### Computed substitution energy, change in volume per atom and distance to the site's neighbours of point defects in crystals that contain phosphorus

For 8 point defects in crystals that contain phosphorus, the substitution energy, change in volume per atom and distance to the site's neighbours given here come from PBE calculations run in GPAW.

```
crystal    crystal structure                                                                defect  substitution energy (eV)  change in volume (%)  mean distance to neighbours (Å)
Sc2PBr3               P4/mmm                                            Te-doped, cell of 24 atoms                     -1.13                  3.56                             2.97
Ir2P            antifluorite                                            Te-doped, cell of 24 atoms                      2.92                  3.41                             2.56
Na2Re2AsP               P4mm     Te-doped, +3% biaxial strain in the (001) plane, cell of 24 atoms                      1.07                  1.67                             2.69
LiFeP                 P4/nmm                                            As-doped, cell of 24 atoms                      0.69                  1.17                             2.34
Au2P3                   C2/m                                            Cd-doped, cell of 30 atoms                      0.51                  0.91                             2.51
Li3PS4                  Fmm2  Si-doped, −0.75% biaxial strain in the (110) plane, cell of 32 atoms                      0.08                  0.58                             2.14
Zn2PBr                   R3m    As-doped, +1% biaxial strain in the (0001) plane, cell of 28 atoms                      0.20                  0.43                             2.40
Al2B3P5                  R3m                                            Zn-doped, cell of 30 atoms                      0.53                 -1.19                             2.29
```

A larger distance to the site's neighbours generally goes with a larger change in volume per atom across these crystals. Te-doped Na2Re2AsP and Te-doped Ir2P go against this tendency: Te-doped Na2Re2AsP has the larger distance to the site's neighbours (2.69 Å against 2.56 Å), yet its change in volume per atom is smaller (1.67 % against 3.41 %). The changes in volume per atom span -1.19 % (Zn-doped Al2B3P5) to 3.56 % (Te-doped Sc2PBr3).

All defects are in the neutral state. Their energies refer to exchange of atoms with the pure elements.